# Computed values of volume per atom, density and formation energy: crystals that contain aluminium

Listed below are 7 crystals that contain aluminium with their volume per atom, density and formation energy, as obtained from MACE-MPA-0 calculations in MACE 0.3.16.

| crystal | volume per atom (Å³) | density (g/cm³) | formation energy (eV/atom) |
|---|---|---|---|
| Al2NiB6 (R-3m) | 8.2 | 3.982 | 0.034 |
| La2LuAl3O9 (Cmmm) | 10.7 | 7.024 | −3.399 |
| ZrHfAl4C5 (R3m) | 12.1 | 5.471 | −0.440 |
| AlPd (CsCl type) | 14.4 | 7.716 | −0.877 |
| ZnAlPt6 (P4/mmm) | 15.1 | 17.335 | −0.515 |
| MgAl2Cu (Cmcm) | 16.5 | 3.568 | −0.174 |
| AlIn3As4 (Cm) | 28.0 | 4.972 | −0.299 |

A higher density mostly goes with a lower formation energy in this set. Against the trend, ZnAlPt6, although its density (17.335 g/cm³) is higher than that of La2LuAl3O9 (7.024 g/cm³), has a formation energy of −0.515 eV/atom, which is higher than the −3.399 eV/atom of La2LuAl3O9. Across the table, the formation energy ranges from −3.399 eV/atom for La2LuAl3O9 to 0.034 eV/atom for Al2NiB6.